# The elastic constant C11 and formation energy of crystals of three elements

The table below lists the elastic constant C11 and formation energy of 6 crystals of three elements. All values were calculated with PBE+D3(BJ) in VASP 6.6.1.

```
crystal          C11 (GPa)  formation energy (eV/atom)
PtPBr (P3m1)        117.37                     -0.2964
Al2SeS (P-6m2)      102.40                     -0.7767
SnPb3I8 (P-3m1)      27.50                     -0.9069
HfTaSe4 (P-6m2)     144.65                     -0.9596
TiMoS4 (P-6m2)      187.57                     -1.1214
HfTiS4 (P-3m1)      148.63                     -1.5287
```

At -0.2964 eV/atom, the formation energy of PtPBr is the highest in the table. At the other end stands HfTiS4, with -1.5287 eV/atom. The formation energy mostly falls as the elastic constant C11 rises. PtPBr and SnPb3I8 form an exception. The elastic constant C11 of PtPBr (117.37 GPa) is higher than that of SnPb3I8 (27.50 GPa). Even so, the formation energy of PtPBr (-0.2964 eV/atom) is higher than that of SnPb3I8 (-0.9069 eV/atom). The 3 crystals that contain sulfur have a mean formation energy of -1.1423 eV/atom. The others average -0.7210 eV/atom.